# Table of elastic constant C11, minimum optical phonon frequency, heat capacity at 300 K and isotopically pure lattice thermal conductivity at 300 K for crystals that contain scandium

I calculated the elastic constant C11, minimum optical phonon frequency, heat capacity at 300 K and isotopically pure lattice thermal conductivity at 300 K for 6 crystals that contain scandium with PET-OMAD-S, using UPET, and list the results below.

| crystal | structure | C11 (GPa) | min. optical phonon at Γ (cm⁻¹) | isobaric heat capacity at 300 K (J/(K·mol of atoms)) | lattice thermal conductivity at 300 K, single isotopes (W/(m K)) |
|---|---|---|---|---|---|
| ScAuSn | half-Heusler | 134.95 | 150.73 | 24 | 9 |
| RbScS2 | R-3m | 93.27 | 87.64 | 24 | 4 |
| LaScO3 | P-6m2 | 160.62 | 127.85 | 21 | 11 |
| ScInN2 | P-4m2 | 219.23 | 154.82 | 19 | 56 |
| ScAlN2 | P3m1 | 263.79 | 199.45 | 17 | 73 |
| ScB3N4 | P-43m | 422.57 | 379.90 | 14 | 12 |

Of all entries, ScB3N4 shows the highest elastic constant C11 (422.57 GPa) and RbScS2 the lowest (93.27 GPa). Where the elastic constant C11 is higher, the heat capacity at 300 K tends to be lower. Among the 3 entries that contain nitrogen, the elastic constant C11 averages 301.86 GPa. The remaining crystals average 129.61 GPa.